We calculate the lattice parameter a, Poisson's ratio, Debye temperature and bulk modulus of 10 crystals of space group Pmmm that contain copper with SevenNet-0 in SevenNet 0.13.0, and the table below gives the results.

| crystal | a (Å) | Poisson's ratio | elastic Debye temperature (K) | bulk modulus (GPa) |
|---|---|---|---|---|
| MnCoNi5Cu | 3.62 | 0.3472 | 359.3 | 148.46 |
| Cu2AuPd6Sn3 | 3.80 | 0.4225 | 185.4 | 132.36 |
| InCuAgRh | 3.95 | 0.3896 | 230.3 | 125.39 |
| Fe2Ni5Cu | 3.49 | 0.3600 | 364.1 | 166.23 |
| NiCu7Ag2Pt2 | 3.69 | 0.3698 | 268.0 | 144.79 |
| AlCuPd2 | 3.38 | 0.4074 | 263.1 | 160.57 |
| InCuAgIr | 3.86 | 0.3981 | 206.1 | 134.18 |
| Co2Cu2AgAuSn2 | 3.93 | 0.4058 | 203.9 | 119.09 |
| InNiCuAg | 3.70 | 0.3939 | 229.2 | 117.06 |
| CoCuAuSn | 3.76 | 0.4317 | 164.4 | 119.90 |

Of all entries, InCuAgRh shows the largest lattice parameter a (3.95 Å) and AlCuPd2 the smallest lattice parameter a (3.38 Å). In most cases, a higher bulk modulus goes with a smaller lattice parameter a. InCuAgRh and InNiCuAg go against this tendency. The bulk modulus of InCuAgRh is higher (125.39 GPa against 117.06 GPa), yet its lattice parameter a is larger (3.95 Å against 3.70 Å). The tendency fails for InCuAgIr and CoCuAuSn too. Here InCuAgIr reaches the higher bulk modulus (134.18 GPa against 119.90 GPa), and yet the lattice parameter a of InCuAgIr is larger than that of CoCuAuSn, at 3.86 Å compared with 3.76 Å.